## Reading a table of crystals of space group Cmmm: formation energies

The formation energies of 11 crystals of space group Cmmm appear in the table that follows. They come from calculations with PBEsol, carried out in Quantum ESPRESSO 7.5. The mean atomic mass is not a result of the calculations. It follows directly from the chemical formula. Calculations of this sort leave open whether all of these crystals can be made. Some of them exist only on paper.

```
crystal      formation energy (eV/atom)  mean atomic mass (u)
Ti3VO8                          −2.9388                 26.88
Al8Ni5Cu2Rh                     −0.5976                 46.21
VWO4                            −2.2282                 49.80
BaSrFe4P4                       −0.8979                 57.22
HfTiNbN3                        −1.6947                 60.21
RuPbO4                          −0.9271                 62.04
TaNb2C3                         −0.6587                 67.13
TaAlNi                          −0.2461                 88.88
Ti2TaRu3                        −0.6148                 96.65
InAu3                            0.0451                176.43
La3Pb7                          −0.5427                186.71
```

No crystal in the table exceeds the formation energy of InAu3, which is 0.0451 eV/atom, and none falls below that of Ti3VO8, which is −2.9388 eV/atom. The formation energy and the mean atomic mass broadly rise together: the crystals with a higher formation energy are, for the most part, those with a higher mean atomic mass. This does not hold for every pair. Although the formation energy of Al8Ni5Cu2Rh (−0.5976 eV/atom) is higher than that of RuPbO4 (−0.9271 eV/atom), the mean atomic mass of Al8Ni5Cu2Rh is lower: 46.21 u against 62.04 u. Averaged over the 3 crystals that contain oxygen, the formation energy comes to −2.0314 eV/atom, compared with −0.6509 eV/atom for the rest.